Computed elastic constant C11 and band gap of selected crystals of space group P3m1 that contain sulfur

The elastic constant C11 and band gap of 11 crystals of space group P3m1 that contain sulfur were calculated with r2SCAN, using VASP 6.6.1, and are collected in the table.

| crystal | C11 (GPa) | band gap (eV) |
|---|---|---|
| CdHg2Te2S | 65.3 | 0.00 |
| AlAgS2 | 136.8 | 2.32 |
| AgGaS2 | 111.9 | 1.21 |
| Cd2HgTeS2 | 76.0 | 0.00 |
| Mg2HgSeS2 | 84.6 | 1.10 |
| Sn3TeSeS | 81.4 | 0.28 |
| Mg4TeS3 | 80.5 | 1.89 |
| Mg3HgSeS3 | 82.5 | 1.26 |
| Be3HgSeS3 | 129.2 | 0.58 |
| Cd3HgSeS3 | 81.9 | 0.52 |
| Cd4TeS3 | 77.6 | 0.27 |

A higher elastic constant C11 generally goes with a larger band gap in this set. Be3HgSeS3 and Mg4TeS3 depart from this tendency. Be3HgSeS3 has the higher elastic constant C11 (129.2 GPa against 80.5 GPa), yet its band gap (0.58 eV) is smaller than that of Mg4TeS3 (1.89 eV).